The table below lists the formation energy and mean nearest-neighbour distance of 14 crystals that contain platinum. All values were calculated with MACE-MPA-0 in MACE.

| crystal | structure | formation energy (eV/atom) | mean nearest-neighbour distance (Å) |
|---|---|---|---|
| Sr2PtTeO6 | I4/m | −1.8015 | 2.197 |
| Fe2Co2NiPt | P4/mmm | −0.0222 | 2.458 |
| Ti3PtSi4 | Pm | −0.6146 | 2.462 |
| Pt3Si2 | Cmcm | −0.6617 | 2.500 |
| Fe5Pt | Cmmm | −0.0433 | 2.511 |
| AlCoPt | I4mm | −0.4795 | 2.513 |
| Ni2Pt | C2/m | −0.0424 | 2.516 |
| Al5Ni4Pt | P4/mmm | −0.7161 | 2.517 |
| MnCo3Ni3Pt | P-4m2 | −0.0273 | 2.526 |
| Fe2Ni4PdPt | Pmmm | −0.1119 | 2.594 |
| CoNiPdPt | Pmmm | −0.0148 | 2.645 |
| AlPt | P4/mmm | −0.9409 | 2.684 |
| NbAlCuPt | F-43m | −0.4609 | 2.704 |
| Na7Pt4Sb | R3 | −0.0929 | 2.776 |

The highest formation energy in the table belongs to CoNiPdPt (−0.0148 eV/atom). The lowest formation energy belongs to Sr2PtTeO6 (−1.8015 eV/atom). For these crystals the mean nearest-neighbour distance and the formation energy appear unrelated, at least in any way that is clear from the table. A mean formation energy of −0.1558 eV/atom is found for the 6 crystals that contain nickel, against −0.6369 eV/atom for all other crystals in the table.